**Point defects in crystals that contain carbon: change in volume per atom, distance to the site's neighbours and density of states near the Fermi level**

For 7 point defects in crystals that contain carbon, the change in volume per atom, distance to the site's neighbours and density of states near the Fermi level were calculated with PBE using VASP 6.6.1, and the results are collected in the table below.

| crystal | crystal structure | defect | change in volume (%) | mean distance to neighbours (Å) | DOS within 0.4 eV of the Fermi level (states/eV per atom) |
|---|---|---|---|---|---|
| Hf2Ti3C2N3 | I4/mmm | 10% P | 2.35 | 2.3990 | 0.35 |
| Ti4CN3 | R-3m | 16.7% O | 0.62 | 2.2048 | 0.44 |
| ZrTa4C5 | R-3m | 8.33% W | -0.42 | 2.2380 | 0.31 |
| V3C2F | P-4m2 | 16.7% Sn | 6.61 | 2.4039 | 0.72 |
| NbWCN | P3m1 | 11.1% Ta | 0.01 | 2.2351 | 0.27 |
| YC2 | Immm | Ca-doped, +1% biaxial strain in the (100) plane, cell of 24 atoms | 0.72 | 2.6871 | 0.26 |
| Hf2Ti2NbC5 | R3m | 6.67% B | 0.68 | 2.2923 | 0.24 |

The largest distance to the site's neighbours here is that of Ca-doped YC2, 2.6871 Å, and the smallest is found for Ti4CN3 with 16.7% O, 2.2048 Å. As the change in volume per atom becomes larger, the distance to the site's neighbours mostly becomes larger too, with some exceptions. The trend does not hold everywhere. Compare Ti4CN3 with 16.7% O and ZrTa4C5 with 8.33% W, with a change in volume per atom of 0.62 % and -0.42 % respectively. Although Ti4CN3 with 16.7% O has the larger change in volume per atom, its distance to the site's neighbours of 2.2048 Å is smaller than the 2.2380 Å found for ZrTa4C5 with 8.33% W.